**Results for films with (001) faces: work function and mean nearest-neighbour distance**

The table lists work function and mean nearest-neighbour distance for 15 films with (001) faces, calculated with r2SCAN in the unnamed code.

| crystal | crystal structure | film | work function (eV) | mean nearest-neighbour distance (Å) |
|---|---|---|---|---|
| Ir(001) | fcc | 11.5 Å | 5.635 | 2.6695 |
| Ni3Se4(001) | C2/m | 5.3 Å | 5.411 | 2.2245 |
| Au2Pd(001) | I4/mmm | 12.1 Å | 5.122 | 2.7984 |
| PtSbAs(001) | P2_13 | 9.3 Å | 5.043 | 2.5111 |
| ThB12(001) | Fm-3m | 3.8 Å | 4.982 | 1.7242 |
| CoNiSi2(001) | P2_1 | 17.9 Å | 4.824 | 2.2976 |
| Cu2Ag2PdSn(001) | – | 13 Å, Pd at the surface | 4.773 | 2.6812 |
| Te(001) | Pm-3m | 16.0 Å | 4.741 | 3.1240 |
| RuSi(001) | P2_13 | 11.8 Å | 4.624 | 2.3932 |
| MgAl2Cu(001) | Cmcm | 3.5 Å | 4.154 | 2.5119 |
| TiCu6Sn(001) | – | 10 Å, Ti at the surface | 3.712 | 2.5272 |
| ThGe2(001) | Cmcm | 9.9 Å | 3.611 | 2.7382 |
| YSc2N3(001) | Immm | 4.9 Å | 3.516 | 2.2741 |
| YNi(001) | – | 11 Å, Ni at the surface | 3.098 | 2.5963 |
| HfN(001) | rock salt | 9.0 Å | 2.219 | 2.1825 |

The largest value of mean nearest-neighbour distance is found for Te(001), the smallest for ThB12(001). The two values are 3.1240 Å and 1.7242 Å. No clear relation between mean nearest-neighbour distance and work function is seen in this table.